Using HSE03 in VASP, ionisation energy and minimum direct gap were calculated for 10 films with (11-20) faces, and the table gives the results. All structures come from an earlier relaxation with r2SCAN, a different method.

```
crystal            crystal structure    film  ionisation energy (eV)  minimum direct gap (eV)
Ge4SnTe4Se(11-20)                R3m   8.4 Å                     5.0                      1.2
Cd2PCl(11-20)                   P3m1   6.4 Å                     5.7                      1.7
Al3GaInP5(11-20)                 R3m   5.9 Å                     5.9                      1.1
ZnHgTeSe(11-20)                 P3m1  10.8 Å                     5.7                      1.4
ScGaN2(11-20)                   P3m1   8.4 Å                     4.8                      2.6
MgZnO2(11-20)                    R3m   6.5 Å                     6.4                      3.3
Cd2HgTeS2(11-20)                P3m1   6.4 Å                     5.8                      2.0
CdHgSeS(11-20)                   R3m   6.4 Å                     6.0                      1.8
AlGaPN(11-20)                   P3m1   5.2 Å                     5.7                      2.1
InSb(11-20)                 wurtzite   6.9 Å                     5.2                      1.5
```

The ionisation energy is highest for MgZnO2(11-20) (6.4 eV) and lowest for ScGaN2(11-20) (4.8 eV). Comparing the minimum direct gap with the ionisation energy row by row gives no clear pattern.